Energy above the bulk, minimum direct gap, mean nearest-neighbour distance and layer spacing for sheets that contain sulfur, as calculated

For 13 sheets that contain sulfur, the table gives the energy above the bulk, minimum direct gap, mean nearest-neighbour distance and layer spacing. These are calculated values, obtained with PBE+D3(BJ) in the unnamed code.

| crystal | form | energy above the bulk (J/m²) | minimum direct gap (eV) | mean nearest-neighbour distance (Å) | layer spacing (Å) |
|---|---|---|---|---|---|
| Al2SeS | 3 layers | 0.29 | 2.5 | 2.383 | 8.01 |
| Ga2SeS | 2 layers | 0.30 | 1.8 | 2.394 | 7.76 |
| WMoS4 | 2 layers | 0.56 | 1.7 | 2.403 | 6.04 |
| Ga6TeSe3S2 | 2 layers | 0.31 | 1.5 | 2.440 | 7.97 |
| PtSnS4 | 2 layers | 0.44 | 1.4 | 2.429 | 5.34 |
| AlGa2In3Se3S3 | 2 layers | 0.32 | 1.2 | 2.491 | 7.89 |
| Zr3Hf2S10 | 2 layers | 0.43 | 1.1 | 2.549 | 5.76 |
| Sn4Se7S | 2 layers | 0.38 | 0.7 | 2.690 | 5.99 |
| Hf3Se5S | 3 layers | 0.46 | 0.6 | 2.623 | 6.06 |
| Ge2SnSe3S3 | 2 layers | 0.37 | 0.6 | 2.507 | 5.90 |
| Bi4SeS5 | 3 layers | 0.37 | 0.4 | 2.785 | 9.24 |
| Pt4Se7S | 2 layers | 0.69 | 0.4 | 2.480 | 4.97 |
| GeSnSe2S2 | 2 layers | 0.37 | 0.3 | 2.525 | 5.87 |

If we compare two crystals, the one with the larger layer spacing will in most cases have the lower energy above the bulk. Hf3Se5S and GeSnSe2S2 go against this. Although Hf3Se5S has the larger layer spacing of the two (6.06 Å and 5.87 Å), its energy above the bulk of 0.46 J/m² is higher than the 0.37 J/m² of GeSnSe2S2. Bi4SeS5 and Ga2SeS also go against the tendency. Although Bi4SeS5 has the larger layer spacing (9.24 Å compared with 7.76 Å), its energy above the bulk (0.37 J/m²) is higher than that of Ga2SeS (0.30 J/m²). The energy above the bulk ranges from 0.29 J/m² for Al2SeS up to 0.69 J/m² for Pt4Se7S. The layer spacing hardly differs between WMoS4 (6.04 Å) and Sn4Se7S (5.99 Å). Their energies above the bulk, however, are quite different, 0.56 J/m² against 0.38 J/m².